Calculated distance to the site's neighbours and change in volume per atom of point defects in crystals that contain lead

I computed the distance to the site's neighbours and change in volume per atom of 12 point defects in crystals that contain lead at the LDA level with CP2K 2026.2, and the table below summarizes the values.

```
crystal     crystal structure                                            defect  mean distance to neighbours (Å)  change in volume (%)
Pb4TeS3                  Amm2                        Br-doped, cell of 32 atoms                            3.107                -0.605
SnPb4Se5               I4/mmm                                          12.5% In                            2.953                -0.969
PbO2                     Pa-3                                          12.5% Ge                            1.944                -4.069
Pb2Bi2Te5               P-3m1                                            25% Ga                            2.776                -2.948
SnPb2TeSe2               C2/m                        Al-doped, cell of 30 atoms                            2.717                -1.380
SnPbI4                   R-3m                                            25% Te                            2.979                -6.004
SiGe2Pb                 P-4m2                        As-doped, cell of 32 atoms                            2.575                 0.464
Pb4SeS3                  Cmmm   25% Al, +1.5% biaxial strain in the (001) plane                            2.732                -7.957
Ti2Pb2P3F3               Pmmm                        Si-doped, cell of 30 atoms                            2.612                -0.121
RbPb2I5                I4/mcm                                             5% Se                            3.088                -0.451
MgPbSeS                 P-6m2  25% Al, +1.6% biaxial strain in the (0001) plane                            2.724                 1.354
NaPb3              Cu3Au type                                          16.7% In                            3.335                -2.232
```

In this set, the change in volume per atom is largest for MgPbSeS with 25% Al and smallest for Pb4SeS3 with 25% Al. In this table I see no clear relation between the distance to the site's neighbours and the change in volume per atom. Pb2Bi2Te5 with 25% Ga and MgPbSeS with 25% Al have nearly the same distance to the site's neighbours (2.776 Å and 2.724 Å), but clearly different changes in volume per atom (-2.948 % and 1.354 %).